## Table of density, minimum direct gap, formation energy and mean nearest-neighbour distance, crystals that contain carbon

Below are 9 crystals that contain carbon. For each, density, minimum direct gap, formation energy and mean nearest-neighbour distance were calculated with PBEsol, using GPAW.

| crystal | structure | density (g/cm³) | minimum direct gap (eV) | formation energy (eV/atom) | mean nearest-neighbour distance (Å) |
|---|---|---|---|---|---|
| SiPbC2 | P-4m2 | 7.849 | 1.2 | 0.7266 | 2.009 |
| In4SeC2S | I-4 | 5.883 | 0.5 | 0.1679 | 2.289 |
| Ge3CO8 | Cmmm | 5.641 | 0.7 | -1.0549 | 1.756 |
| HfSi3C4 | P-4m2 | 5.526 | 0.8 | -0.0669 | 1.937 |
| GeC3 | P-4m2 | 5.267 | 1.3 | 0.8362 | 1.717 |
| CaPbC2O6 | R-3 | 4.585 | 4.2 | -1.8824 | 1.523 |
| Ba2Li2CS | P-6m2 | 4.304 | 0.6 | -0.3872 | 2.599 |
| Na4SiCS6 | C2 | 2.088 | 1.7 | -0.7004 | 2.203 |
| KCSN | Pbcm | 1.983 | 4.0 | -0.4142 | 1.733 |

The minimum direct gap is largest for CaPbC2O6 (4.2 eV) and smallest for In4SeC2S (0.5 eV). A larger mean nearest-neighbour distance mostly goes with a smaller minimum direct gap. Na4SiCS6 does not follow this. Its mean nearest-neighbour distance is larger than that of Ge3CO8, 2.203 Å against 1.756 Å. Yet its minimum direct gap is larger: 1.7 eV against 0.7 eV. For GeC3 and KCSN, the mean nearest-neighbour distance is close: 1.717 Å and 1.733 Å. The minimum direct gap, however, is 1.3 eV for GeC3 and 4.0 eV for KCSN.